The table summarizes PET-OMAD-S results from UPET 0.3.1 for the substitution energy and distance to the site's neighbours of 7 tin-doped crystals that contain carbon.

```
crystal    crystal structure                      defect  substitution energy (eV)  mean distance to neighbours (Å)
MgSc6CdC2              Fm-3m  Sn-doped, cell of 40 atoms                     -2.68                            3.169
TiNbAlC                P-6m2  Sn-doped, cell of 32 atoms                      0.15                            2.984
Ti4CN                   Cmmm  Sn-doped, cell of 24 atoms                      3.00                            2.347
NbC                rock salt  Sn-doped, cell of 32 atoms                      4.94                            2.254
HfTaNbC3                I4mm  Sn-doped, cell of 30 atoms                      5.21                            2.282
Ta3NbC4                 Cmmm  Sn-doped, cell of 32 atoms                      5.27                            2.250
ZrHfCN                   R3m  Sn-doped, cell of 28 atoms                      5.82                            2.311
```

At one end of the range sits Sn-doped MgSc6CdC2, with a distance to the site's neighbours of 3.169 Å. At the other end is Sn-doped Ta3NbC4, with 2.250 Å. In this set the distance to the site's neighbours and the substitution energy pull in opposite directions: where the distance to the site's neighbours is larger, the substitution energy is mostly lower. Not every crystal follows this pattern. Compare Sn-doped ZrHfCN and Sn-doped NbC, whose distance to the site's neighbours values are 2.311 Å and 2.254 Å, respectively. Although the distance to the site's neighbours of Sn-doped ZrHfCN is larger, its substitution energy (5.82 eV) is higher than that of Sn-doped NbC (4.94 eV). The energies below are for neutral defects, where atoms are exchanged with the pure elements.